### Maximum zone-centre phonon frequency without LO shift, mean nearest-neighbour distance and Debye temperature of crystals that contain molybdenum

The table lists maximum zone-centre phonon frequency without LO shift, mean nearest-neighbour distance and Debye temperature for 9 crystals that contain molybdenum, calculated with PET-OMat-S in UPET.

| crystal | structure | max. phonon at Γ, no LO shift (cm⁻¹) | mean nearest-neighbour distance (Å) | elastic Debye temperature (K) |
|---|---|---|---|---|
| Ta5MoC3N3 | Imm2 | 755 | 2.0934 | 517.5 |
| NbPtIrMo5 | Pmm2 | 300 | 2.5683 | 326.3 |
| Ta2WMoP4 | Pm | 405 | 2.4925 | 392.0 |
| WMoSi4 | Cmmm | 427 | 2.6067 | 615.4 |
| WMoSi4 | Cmme | 430 | 2.6059 | 615.0 |
| NbRuMo2 | Heusler | 206 | 2.7444 | 378.7 |
| TaWMoC2 | R3m | 637 | 2.1493 | 435.1 |
| Ca2NiMoO6 | Fm-3m | 839 | 2.0883 | 547.8 |
| Pt4Mo | I4/m | 166 | 2.7512 | 309.1 |

The Debye temperature is highest for WMoSi4 (Cmmm) (615.4 K) and lowest for Pt4Mo (309.1 K). A higher Debye temperature tends to go with a higher maximum zone-centre phonon frequency without LO shift, with some exceptions. The trend does not hold for WMoSi4 (Cmmm) and Ta5MoC3N3. WMoSi4 (Cmmm) has the higher Debye temperature, 615.4 K against 517.5 K, but its maximum zone-centre phonon frequency without LO shift is lower, 427 cm⁻¹ against 755 cm⁻¹.